Computed density, mean nearest-neighbour distance and minimum direct gap for a set of crystals of three elements

For 9 crystals of three elements, the density, mean nearest-neighbour distance and minimum direct gap were calculated with LDA in VASP 6.6.1. The values are given below.

```
crystal,structure,density (g/cm³),mean nearest-neighbour distance (Å),minimum direct gap (eV)
Rb2Cr2O7,C2/c,3.6,1.837,2.67
YAl5N6,R3,3.8,1.907,3.56
Zr3Si3N8,P-6,4.2,1.824,2.06
MgZnSe2,P-4m2,4.4,2.457,1.77
LiZnSb,P6_3mc,5.6,2.675,0.45
Mg3Cd5O8,Pm,5.6,2.055,0.29
Cd6TeSe5,R3,5.9,2.621,0.43
Cs2HfF6,P-3m1,5.9,2.199,7.49
BiSeBr,Pnma,7.3,2.842,1.47
```

A tendency is seen for the density to be higher in crystals whose mean nearest-neighbour distance is larger. LiZnSb and Cs2HfF6 run against this. LiZnSb has the larger mean nearest-neighbour distance (2.675 Å against 2.199 Å), but its density, 5.6 g/cm³, is lower than the 5.9 g/cm³ of Cs2HfF6.